For this table we took 6 films with (110) faces and ran WC calculations in GPAW to get their electron affinity and minimum direct gap. The geometries came from an earlier relaxation with HSE06.

| crystal | crystal structure | film | electron affinity (eV) | minimum direct gap (eV) |
|---|---|---|---|---|
| SrGeF6(110) | Fm-3m | 8.9 Å | 3.062 | 4.3 |
| ZnBeTe2(110) | I-42d | 6.2 Å | 3.622 | 2.0 |
| Ga2GeTe(110) | I-42d | 4.2 Å | 3.796 | 1.3 |
| GaAlAs2(110) | I-42d | 14.0 Å | 4.355 | 1.2 |
| AlInP2(110) | I-42d | 6.0 Å | 4.694 | 0.7 |
| SiN2(110) | Pa-3 | 7.9 Å | 4.825 | 0.8 |

As a tendency rather than a strict rule, the crystals with the larger minimum direct gaps had the smaller electron affinities. Take SiN2(110) and AlInP2(110). SiN2(110) had a larger minimum direct gap (0.8 eV vs. 0.7 eV) but a larger electron affinity (4.825 eV vs. 4.694 eV), which went against the trend. SrGeF6(110) stood out with the largest minimum direct gap of the set, 4.3 eV, and AlInP2(110) with the smallest minimum direct gap, 0.7 eV.